The table lists 9 crystals of two elements. For each one it gives the Fermi velocity and density of states near the Fermi level. All values were calculated with LDA in Elk 10.4.9. These calculations start from structures that were already relaxed with PBEsol.

```
crystal             mean Fermi velocity (×10⁵ m/s)  DOS within 0.2 eV of the Fermi level (states/eV per atom)
ThNi2 (P6/mmm)                                 2.9                                                        1.1
Al2Pt (CdI2 type)                              7.1                                                        0.3
CuPt3 (Cmmm)                                   5.1                                                        0.8
LiIn (Fd-3m)                                   5.8                                                        0.2
AlRe2 (I4/mmm)                                 4.9                                                        0.4
Hf2Au (I4/mmm)                                 4.9                                                        0.4
HfIr3 (Cu3Au type)                             5.1                                                        0.7
GaRu (CsCl type)                               4.8                                                        0.9
LuS (rock salt)                                9.6                                                        0.4
```

Sort the crystals by Fermi velocity, and the density of states near the Fermi level mostly falls as you go. CuPt3 and AlRe2 go against the trend. The Fermi velocity is 5.1 ×10⁵ m/s for CuPt3 and 4.9 ×10⁵ m/s for AlRe2. But the density of states near the Fermi level is 0.8 states/eV per atom for CuPt3 and 0.4 states/eV per atom for AlRe2, so it is higher for CuPt3. Likewise, compare HfIr3 with Hf2Au. The Fermi velocity is 5.1 ×10⁵ m/s for HfIr3 and 4.9 ×10⁵ m/s for Hf2Au. The density of states near the Fermi level is 0.7 states/eV per atom for HfIr3 and 0.4 states/eV per atom for Hf2Au. Here the crystal with the higher Fermi velocity has the density of states near the Fermi level that is higher. ThNi2 has the highest density of states near the Fermi level in the table, at 1.1 states/eV per atom. LiIn has the lowest, at 0.2 states/eV per atom.